### Effective hole mass, ionisation energy and mean nearest-neighbour distance for a set of single layers

The table lists the effective hole mass, ionisation energy and mean nearest-neighbour distance of 6 single layers, calculated with rVV10 in Quantum ESPRESSO.

```
crystal   hole mass (mₑ)  ionisation energy (eV)  mean nearest-neighbour distance (Å)
PbSe               0.134                    4.64                               2.8581
YSiTe3             0.240                    5.67                               2.6341
BN                 0.653                    5.85                               1.4543
PbBi2Te4           0.811                    5.52                               3.1771
CdCl2              1.087                    8.09                               2.6803
YBiI6              1.475                    6.60                               3.0620
```

Of all crystals in the table, YBiI6 has the largest effective hole mass, at 1.475 mₑ. PbSe has the smallest, at 0.134 mₑ. A higher ionisation energy usually goes together with a larger effective hole mass in this table. This does not hold for YSiTe3 and PbBi2Te4: YSiTe3 has the higher ionisation energy of the two, 5.67 eV compared with 5.52 eV, while its effective hole mass of 0.240 mₑ is smaller than the 0.811 mₑ of PbBi2Te4.